# Table of band gap, Debye temperature, elastic constant C44 and formation energy for crystals that contain aluminium

PBE+D4 calculations in CP2K 2026.2 supplied the band gap, Debye temperature, elastic constant C44 and formation energy of the 6 crystals that contain aluminium in the following table.

```
crystal	structure	band gap (eV)	elastic Debye temperature (K)	C44 (GPa)	formation energy (eV/atom)
Al3AsP2	I-4m2	1.5	481.5	60.2	-0.5481
AlBBiAs	P3m1	0.3	331.9	34.6	0.2290
Al2SbP	P-4m2	0.6	373.7	47.2	-0.2756
Al2SbAs	P3m1	0.3	324.2	27.0	-0.2205
Al4BiSb3	P-4m2	1.0	264.6	37.0	-0.0337
Al3SbAs2	I-4m2	1.2	346.3	46.7	-0.2782
```

The elastic constant C44 and the Debye temperature broadly go together: crystals whose elastic constant C44 is higher mostly have a higher Debye temperature. A departure from this is found for Al4BiSb3 and AlBBiAs. Although the elastic constant C44 of Al4BiSb3 is higher (37.0 GPa versus 34.6 GPa), its Debye temperature is lower (264.6 K versus 331.9 K). Of the crystals in the table, Al3AsP2 has the highest elastic constant C44, at 60.2 GPa, and Al2SbAs the lowest, at 27.0 GPa.